Calculations with PBE+D4 in VASP 6.6.1 supply the ionisation energy and minimum direct gap of the 6 films with (110) faces gathered in the following table. The crystal structures had been relaxed with PBE before these calculations.

```
crystal      crystal structure    film  ionisation energy (eV)  minimum direct gap (eV)
AlAs(110)          zinc blende   4.1 Å                     5.6                     2.11
KCl(110)             CsCl type   8.1 Å                     5.5                     4.13
KI(110)              CsCl type   9.2 Å                     5.0                     2.97
GaAs(110)          zinc blende  16.3 Å                     4.9                     0.67
BaSe(110)            rock salt  18.9 Å                     3.9                     1.72
BaSrO2(110)             P4/mmm   5.4 Å                     2.8                     1.62
```

A higher ionisation energy is, for the most part, accompanied by a larger minimum direct gap. An exception appears with AlAs(110) and KCl(110). Although AlAs(110) has the higher ionisation energy (5.6 eV against 5.5 eV), its minimum direct gap of 2.11 eV is smaller than the 4.13 eV of KCl(110). Despite almost equal ionisation energies, 5.6 eV for AlAs(110) and 5.5 eV for KCl(110), the two differ clearly in minimum direct gap: 2.11 eV against 4.13 eV.